All values in the table below are results of calculations with r2SCAN in the unnamed code. They give the density of states near the Fermi level and work function of 20 films with (110) faces. The structures used here are those obtained earlier by relaxation with PBE.

```
crystal,crystal structure,film,DOS within 0.2 eV of the Fermi level (states/eV per atom),work function (eV)
FeCo(110),–,"10 Å, Fe at the surface",0.41,4.901
Fe5Ni4Pt(110),Pmmm,6.3 Å,0.81,4.885
NiRu3(110),Cmc2_1,9.0 Å,1.39,4.782
AlCu3(110),Fm-3m,8.3 Å,0.33,4.712
HfTiSi2Ge2(110),F222,6.5 Å,0.41,4.703
W2MoSi4Ge2(110),Imm2,9.3 Å,0.44,4.667
WB(110),I4_1/amd,6.7 Å,0.45,4.607
Fe3Si(110),Fm-3m,4.0 Å,1.00,4.593
VNi4Mo(110),C2/m,7.4 Å,1.00,4.564
Ti3Pd5(110),P4/mmm,11.7 Å,0.76,4.331
In2Ni3Bi2(110),C2/m,7.9 Å,0.54,4.236
Al6In4Co5Ni5(110),–,"10 Å, In at the surface",0.48,4.162
TiVSi2Ge2(110),F222,8.4 Å,0.71,4.135
Cd2Ni3Sn2(110),C2/m,8.0 Å,0.62,4.080
ZnPb(110),CsCl type,12.9 Å,0.51,3.883
ScAg2(110),I4/mmm,5.0 Å,0.88,3.805
TiTaSi4(110),C2/m,6.9 Å,0.58,3.632
HfTiSi2(110),P2_1/m,12.0 Å,0.58,3.343
LaMg(110),CsCl type,16.8 Å,1.01,3.217
HfSi2(110),Cmcm,14.3 Å,0.30,3.184
```

With respect to the density of states near the Fermi level, the extremes are NiRu3(110) at 1.39 states/eV per atom and HfSi2(110) at 0.30 states/eV per atom. For the crystals in the table, the density of states near the Fermi level does not follow the work function in any evident way.